**Reading a table of crystals of space group I-42d that contain oxygen: lattice parameter a, minimum direct gap and density**

The lattice parameter a, minimum direct gap and density of 6 crystals of space group I-42d that contain oxygen appear in the table that follows. They come from calculations with LDA, carried out in SIESTA. Unlike the other columns, the mean atomic mass needs no calculation beyond the formula itself.

```
crystal   a (Å)  mean atomic mass (u)  minimum direct gap (eV)  density (g/cm³)
CO2      3.8651                    15                      7.9            3.305
MgZnO2   4.4940                    30                      2.2            4.367
LiBO2    4.1615                    12                      7.2            2.972
AgBO2    4.6179                    38                      1.7            6.994
Al2CO    4.3888                    20                      2.2            3.087
NaBO2    4.5699                    16                      6.7            3.328
```

As a general tendency, where the lattice parameter a is larger, the minimum direct gap is smaller. This does not hold for every pair. Although the lattice parameter a of NaBO2 (4.5699 Å) is larger than that of Al2CO (4.3888 Å), the minimum direct gap of NaBO2 is larger: 6.7 eV against 2.2 eV. No crystal in the table exceeds the lattice parameter a of AgBO2, which is 4.6179 Å, and none falls below that of CO2, which is 3.8651 Å.

Volumes calculated with LDA tend to be slightly too small, and the densities correspondingly slightly too large.